## Crystals of space group R3m: calculated elastic constant C33 and volume per atom

We used LAMMPS with Tersoff to calculate the elastic constant C33 and volume per atom of 9 crystals of space group R3m, and the table summarizes what came out.

| crystal | C33 (GPa) | volume per atom (Å³) |
|---|---|---|
| Si9Ge | 187 | 20.27 |
| Si5Ge9 | 174 | 21.65 |
| Si13Ge | 188 | 20.21 |
| Si11Ge3 | 183 | 20.56 |
| Si9Ge5 | 180 | 20.91 |
| Si3Ge7 | 173 | 21.80 |
| SiGe9 | 167 | 22.35 |
| Si9C | 226 | 18.01 |
| Si7Ge3 | 181 | 20.77 |

At one end of the range sits Si9C, whose elastic constant C33 is 226 GPa, and at the other end sits SiGe9, with 167 GPa. Without exception, ranking the crystals by elastic constant C33 turns their order by volume per atom upside down.